Table of lattice parameter a and density of states near the Fermi level for crystals of space group P3m1

For 11 crystals of space group P3m1, the lattice parameter a and density of states near the Fermi level were calculated with optB88-vdW using CP2K, and the results are given below. The mean atomic mass requires no calculation beyond the formula itself.

```
crystal,mean atomic mass (u),a (Å),DOS within 0.2 eV of the Fermi level (states/eV per atom)
WSnTe4,135.49,3.943,0.651
AgAuPd2Sn,127.28,4.525,0.448
Nb3W2Mo,123.72,4.580,0.608
TaNbMo,123.27,4.560,0.924
TiWTe2Se2,107.47,3.559,0.287
WSnSe4,103.07,3.689,0.312
GeTeSe,93.07,4.108,0.594
Zr4Ge3Sn,87.69,3.640,0.684
WSnS4,71.80,3.515,0.258
AlAgNF,41.96,3.536,0.499
MoSi3C4,28.53,3.104,0.257
```

Most crystals with a larger lattice parameter a also show a higher density of states near the Fermi level, although the pattern is not strict. AgAuPd2Sn has a larger lattice parameter a than Zr4Ge3Sn (4.525 Å against 3.640 Å), yet its density of states near the Fermi level is lower: 0.448 states/eV per atom against 0.684 states/eV per atom.